### Mean nearest-neighbour distance and density for a set of crystals that contain aluminium

We calculate the mean nearest-neighbour distance and density of 15 crystals that contain aluminium. We use LDA and run the calculations in GPAW. The table below shows the results. The formula fixes the mean atomic mass. The calculations do not produce it. LDA tends to underestimate volumes slightly. As a result, its densities are slightly too high. Not every crystal here is known to be makeable. These calculations do not settle that, and some crystals exist only on paper.

| crystal | structure | mean nearest-neighbour distance (Å) | density (g/cm³) | mean atomic mass (u) |
|---|---|---|---|---|
| AlPO4 | I-4 | 1.57 | 2.233 | 20.33 |
| CaAlSiH | P3m1 | 2.08 | 2.464 | 24.04 |
| Al5BP6 | P31m | 2.19 | 2.495 | 27.63 |
| Al3GaAsP3 | Cm | 2.36 | 3.204 | 39.81 |
| AlN | Pa-3 | 1.82 | 3.469 | 20.49 |
| BaAl2Si2 | I4/mmm | 2.70 | 3.932 | 49.49 |
| ScAl2GaN4 | P3m1 | 1.92 | 4.082 | 28.08 |
| AlSbAsP | P3m1 | 2.46 | 4.085 | 63.66 |
| AlGaIn2S6 | P-6m2 | 2.41 | 4.256 | 51.87 |
| Al2TlP3 | I-4m2 | 2.39 | 4.444 | 58.54 |
| AlGa2As3 | P3m1 | 2.44 | 4.846 | 65.20 |
| AlCu | C2/m | 2.42 | 5.673 | 45.26 |
| Zn5Al3 | F222 | 2.69 | 5.846 | 50.98 |
| AlNiCu | half-Heusler | 2.35 | 6.174 | 49.74 |
| AlAg | R-3m | 2.74 | 7.126 | 67.43 |

- The mean nearest-neighbour distance and the mean atomic mass tend to rise together. A larger mean nearest-neighbour distance usually goes with a higher mean atomic mass.
- An exception is BaAl2Si2 against Al2TlP3: BaAl2Si2 has the larger mean nearest-neighbour distance of the two (2.70 Å against 2.39 Å), yet its mean atomic mass of 49.49 u is lower than that of Al2TlP3 (58.54 u).
- AlCu and AlNiCu give one more counterexample. Here AlCu has the larger mean nearest-neighbour distance: 2.42 Å versus 2.35 Å. But the mean atomic mass of AlCu is 45.26 u, and that value is lower than the 49.74 u of AlNiCu.